The table lists the surface energy, mean nearest-neighbour distance and work function of 12 films with (010) faces that contain germanium, calculated with PBEsol in the unnamed code.

```
crystal          crystal structure    film  surface energy (J/m²)  mean nearest-neighbour distance (Å)  work function (eV)
CoGe(010)                     C2/m   9.3 Å                   1.84                                 2.34                 4.9
Pt2SiGe(010)                Pmc2_1  12.0 Å                   1.93                                 2.41                 4.7
PdPtGe2(010)                Pmn2_1  11.4 Å                   1.54                                 2.49                 4.7
Rh2SiGe(010)                Pmc2_1  12.9 Å                   2.42                                 2.37                 4.6
Cu2GeTe3(010)                 Imm2  12.6 Å                   0.38                                 2.51                 4.6
NiPtSiGe(010)               P2_1/m   3.5 Å                   1.31                                 2.27                 4.5
WMoSi3Ge(010)                 Amm2   6.8 Å                   2.33                                 2.54                 4.4
Ti2SiGe(010)                P2_1/m   7.3 Å                   1.92                                 2.48                 4.0
HfTiGe2(010)                P2_1/m   5.7 Å                   1.71                                 2.57                 3.9
BaSrRh4Ge4(010)               C2/m   6.3 Å                   1.37                                 2.57                 3.7
Zr2SiGe(010)                Pmn2_1   7.0 Å                   2.26                                 2.59                 2.8
Sr2LiGe3(010)                 Pnnm  11.7 Å                   0.42                                 2.78                 2.5
```

The largest work function belongs to CoGe(010) and the smallest work function to Sr2LiGe3(010). As a tendency, a larger mean nearest-neighbour distance goes with a smaller work function.

For PdPtGe2(010) and NiPtSiGe(010) the order is different: PdPtGe2(010) has the larger mean nearest-neighbour distance (2.49 Å versus 2.27 Å), while its work function (4.7 eV) is larger than that of NiPtSiGe(010) (4.5 eV). Averaged over the 3 crystals that contain platinum, the work function is 4.6 eV. The remaining crystals average 3.9 eV. The mean nearest-neighbour distance is almost equal for HfTiGe2(010) and Zr2SiGe(010), at 2.57 Å and 2.59 Å, yet their work function differs clearly, 3.9 eV against 2.8 eV.